The following table gives the calculated minimum direct gaps of 6 crystals of space group Fd-3m. The calculations were carried out with PBE in SIESTA 5.4.2. Prior to these calculations, the structures had been relaxed with LDA. The column of mean atomic masses is derived from the formulae and does not depend on the calculations.

```
crystal  minimum direct gap (eV)  mean atomic mass (u)
K3NaS2                     1.945                    34
TaAgO3                     1.546                    67
NaLi3S2                    3.352                    18
NaAu3S2                    0.400                   113
AgSbO3                     0.265                    56
NaAg3S2                    1.245                    68
```

Crystals with a larger minimum direct gap tend to have a lower mean atomic mass. The tendency does not hold for NaAg3S2 and AgSbO3. Here NaAg3S2 has the larger minimum direct gap (1.245 eV, against 0.265 eV for AgSbO3), but its mean atomic mass, 68 u, is higher than the 56 u found for AgSbO3. Among the crystals listed, NaLi3S2 has the largest minimum direct gap, at 3.352 eV, whereas the smallest minimum direct gap, 0.265 eV, belongs to AgSbO3.